Here we look at 21 crystals that contain tin. Their mean nearest-neighbour distance, minimum optical phonon frequency and formation energy, given in the table, come from calculations with PET-OMat-S carried out in UPET.

<table>
<tr><th>crystal</th><th>structure</th><th>mean nearest-neighbour distance (Å)</th><th>min. optical phonon at Γ (cm⁻¹)</th><th>formation energy (eV/atom)</th></tr>
<tr><td>CsRbSn2I6</td><td>P4/mmm</td><td>3.40</td><td>-25.6</td><td>-1.04</td></tr>
<tr><td>InAgSn</td><td>P3m1</td><td>2.98</td><td>37.6</td><td>0.03</td></tr>
<tr><td>BaSnS3</td><td>R3m</td><td>2.87</td><td>32.0</td><td>-0.69</td></tr>
<tr><td>Zn3Ag3Sn2</td><td>Pmm2</td><td>2.83</td><td>25.2</td><td>0.04</td></tr>
<tr><td>ZrCuSn2</td><td>P4/nmm</td><td>2.82</td><td>50.0</td><td>-0.33</td></tr>
<tr><td>CuAg3Sn4</td><td>P-3m1</td><td>2.78</td><td>42.3</td><td>0.02</td></tr>
<tr><td>Cu2AuSn</td><td>F-43m</td><td>2.78</td><td>86.0</td><td>0.05</td></tr>
<tr><td>BaNiSnTe4</td><td>I-4</td><td>2.75</td><td>-25.5</td><td>-0.52</td></tr>
<tr><td>CoNiSn2</td><td>P4/mmm</td><td>2.74</td><td>54.7</td><td>0.08</td></tr>
<tr><td>Ni3Ag3Sn2</td><td>P-4m2</td><td>2.70</td><td>44.0</td><td>0.00</td></tr>
<tr><td>NiCuAgSn</td><td>Pmm2</td><td>2.68</td><td>49.4</td><td>0.02</td></tr>
<tr><td>NiCu5Sn2</td><td>Amm2</td><td>2.61</td><td>79.4</td><td>-0.03</td></tr>
<tr><td>In3Ni2Cu2Sn</td><td>Pmm2</td><td>2.60</td><td>44.2</td><td>-0.02</td></tr>
<tr><td>NiCu5Sn2</td><td>Pm</td><td>2.60</td><td>95.4</td><td>-0.04</td></tr>
<tr><td>Co5AuSn2</td><td>Amm2</td><td>2.57</td><td>51.0</td><td>0.14</td></tr>
<tr><td>Fe6CuSn4</td><td>R-3m</td><td>2.54</td><td>-90.7</td><td>0.15</td></tr>
<tr><td>InNi9Sn2</td><td>P-6m2</td><td>2.48</td><td>41.0</td><td>0.32</td></tr>
<tr><td>ZnSnN2</td><td>R-3m</td><td>2.25</td><td>47.1</td><td>0.25</td></tr>
<tr><td>Si2Sn3C3</td><td>P3m1</td><td>2.08</td><td>30.1</td><td>0.61</td></tr>
<tr><td>TaSi2SnC2</td><td>P3m1</td><td>2.07</td><td>67.5</td><td>0.18</td></tr>
<tr><td>Si4GeSn2C5</td><td>P3m1</td><td>1.98</td><td>57.0</td><td>0.35</td></tr>
</table>

The mean nearest-neighbour distance is largest for CsRbSn2I6, at 3.40 Å, and smallest for Si4GeSn2C5, at 1.98 Å. Broadly speaking, the crystals with a larger mean nearest-neighbour distance are those with a lower formation energy, though the link is a tendency rather than a rule. Zn3Ag3Sn2 and NiCu5Sn2 (Pm) go against this tendency. Zn3Ag3Sn2 has the larger mean nearest-neighbour distance (2.83 Å against 2.60 Å), yet its formation energy is higher: 0.04 eV/atom against -0.04 eV/atom. In the table of phonon frequencies, a negative entry should not be read as a frequency below zero. It is the usual way of writing an imaginary frequency, and an imaginary frequency tells us that the structure is not stable in this form. Calculations of this kind do not show whether all of these crystals can actually be made, and some of them exist only on paper.